## Results for crystals that contain palladium: mean nearest-neighbour distance and degree of spin polarisation near the Fermi level

For 15 crystals that contain palladium, the mean nearest-neighbour distance and degree of spin polarisation near the Fermi level were calculated with AM05. The calculations were performed with VASP 6.6.1, and the results are collected in the table.

| crystal | mean nearest-neighbour distance (Å) | degree of spin polarisation (%) |
|---|---|---|
| CoPd (CsCl type) | 2.5517 | 87.75 |
| FeCoNi5Pd (P4/mmm) | 2.4580 | 77.83 |
| CoPd (P4/mmm) | 2.6081 | 76.74 |
| CoNi2Pd (F-43m) | 2.4745 | 76.36 |
| CoPd (R-3m) | 2.6029 | 74.35 |
| CoPd (WC type) | 2.5901 | 73.86 |
| FeCo2Pd3 (Pmm2) | 2.5345 | 72.90 |
| FeCo3Ni3Pd (P4mm) | 2.4676 | 67.65 |
| Co5Pd (P-6m2) | 2.4320 | 62.91 |
| FePd (P4/mmm) | 2.6416 | 57.69 |
| CoPdGe (P4/nmm) | 2.3714 | 52.01 |
| MnPd (P4/mmm) | 2.6658 | 39.24 |
| FeNi5PdRe (P4/mmm) | 2.5020 | 36.29 |
| MnFeNi5Pd (P4/mmm) | 2.4943 | 35.13 |
| MnFe2PdPt2 (P4/mmm) | 2.6472 | 34.47 |

A systematic dependence of the degree of spin polarisation near the Fermi level on the mean nearest-neighbour distance cannot be identified from these data. A similar mean nearest-neighbour distance does not imply a similar degree of spin polarisation near the Fermi level, as the comparison of FePd (2.6416 Å, 57.69 %) with MnFe2PdPt2 (2.6472 Å, 34.47 %) shows. The mean nearest-neighbour distance is largest for MnPd (2.6658 Å) and smallest for CoPdGe (2.3714 Å).